# Mean nearest-neighbour distance, formation energy and band gap of crystals that contain strontium

For each of 16 crystals that contain strontium, the table shows the mean nearest-neighbour distance, formation energy and band gap. These are calculated values (PBE, Quantum ESPRESSO). As a rule, PBE underestimates band gaps relative to measurement.

```
crystal                    mean nearest-neighbour distance (Å)  formation energy (eV/atom)  band gap (eV)
Sr4ScNbO8 (C2/m)                                         2.146                      -3.001            2.4
BaSr2Ti3O9 (Cmmm)                                        2.137                      -3.126            1.8
SrIn2S4 (Cccm)                                           2.569                      -1.048            2.2
Sr4Se3S (Pm-3m)                                          3.119                      -2.085            2.3
SrHfSb2Te2 (P4mm)                                        3.086                      -0.746            0.0
SrCaTi2O6 (Cmcm)                                         2.079                      -3.140            2.1
SrCaZrFeO6 (F-43m)                                       2.077                      -2.578            0.0
Sr5Sb3O12 (P-1)                                          2.151                      -2.183            0.0
Ba2SrTi4PbO12 (Cm)                                       2.039                      -2.913            2.4
SrRuO3 (cubic perovskite)                                2.147                      -1.743            0.0
Sr2NbRuO6 (P4/mmm)                                       2.137                      -2.389            0.0
SrCa2F6 (Immm)                                           2.404                      -3.922            7.0
CsRbSr2Cl6 (Amm2)                                        3.002                      -2.348            5.2
SrLa4HgSe8 (I-4)                                         2.984                      -1.722            0.4
SrPb (Cmcm)                                              3.326                      -0.554            0.0
Sr2HfGeO6 (Fm-3m)                                        2.115                      -2.805            4.2
```

There is a clear tendency here. Where the mean nearest-neighbour distance is larger, the formation energy is usually higher too. The tendency does not hold for SrCa2F6 and SrCaZrFeO6. With 2.404 Å, SrCa2F6 has a larger mean nearest-neighbour distance than SrCaZrFeO6 (2.077 Å), while its formation energy, -3.922 eV/atom, is lower than that of SrCaZrFeO6 (-2.578 eV/atom).